## Computed defect formation energy and maximum shift of a host atom of oxygen interstitials

The table lists 10 oxygen interstitials with their defect formation energy and maximum shift of a host atom. We calculated these values with SevenNet-l3i5, using SevenNet.

```
crystal    crystal structure                            defect  defect formation energy (eV)  max. shift of a host atom (Å)
CdTe             zinc blende  O interstitial, cell of 33 atoms                          -0.2                            0.8
Mg4ZrTiO8               C2/m  O interstitial, cell of 29 atoms                           1.7                            0.8
InHg                    R-3m  O interstitial, cell of 33 atoms                          -1.8                            0.8
SiSn3C4                P-43m  O interstitial, cell of 33 atoms                          -0.8                            0.6
NbSi2                 P6_222  O interstitial, cell of 28 atoms                           0.3                            0.5
PbS                rock salt  O interstitial, cell of 33 atoms                          -0.3                            0.4
Al2In5P7                 R3m  O interstitial, cell of 43 atoms                          -2.3                            0.4
LaPd2Ge2              I4/mmm  O interstitial, cell of 26 atoms                          -1.9                            0.3
LaBi2ClO4             P4/mmm  O interstitial, cell of 33 atoms                           1.2                            0.3
Ru                       hcp  O interstitial, cell of 37 atoms                           3.4                            0.1
```

We find no clear trend between the defect formation energy and the maximum shift of a host atom. The defect formation energy spans from -2.3 eV for the O interstitial in Al2In5P7 to 3.4 eV for the O interstitial in Ru.

The defects are neutral. Their energies refer to atoms exchanged with the pure elements.